The table below gives refractive index, minimum optical phonon frequency, minimum direct gap and c-axis lattice thermal conductivity at 300 K for 7 crystals of three elements. All values were obtained from PBEsol calculations carried out in VASP.

| crystal | structure | long-wavelength refractive index | min. optical phonon at Γ (cm⁻¹) | minimum direct gap (eV) | c-axis lattice thermal conductivity at 300 K (W/(m K)) |
|---|---|---|---|---|---|
| CsKS | P4/nmm | 1.937 | 44.6 | 2.4 | 1 |
| Mg2SeS | I-42d | 2.107 | 86.0 | 2.8 | 11 |
| Mg2CdS3 | I-4m2 | 2.170 | 67.5 | 2.4 | 6 |
| BiVO4 | I4_1/amd | 2.413 | 71.0 | 2.5 | 3 |
| GaCuO2 | P6_3/mmc | 2.436 | 54.3 | 1.6 | 39 |
| YScN2 | P-4m2 | 2.621 | 203.2 | 1.9 | 34 |
| ScBSe3 | R-3c | 3.096 | 38.6 | 1.4 | 3 |

The refractive index ranges from 1.937 for CsKS to 3.096 for ScBSe3. In general, the refractive index is lower where the minimum direct gap is larger, with some exceptions. BiVO4 runs against this trend. Its minimum direct gap is larger than that of CsKS (2.5 eV against 2.4 eV), yet its refractive index is higher (2.413 against 1.937). Averaged over the 3 crystals that contain sulfur, the refractive index is 2.071. For the remaining crystals, the average is 2.641.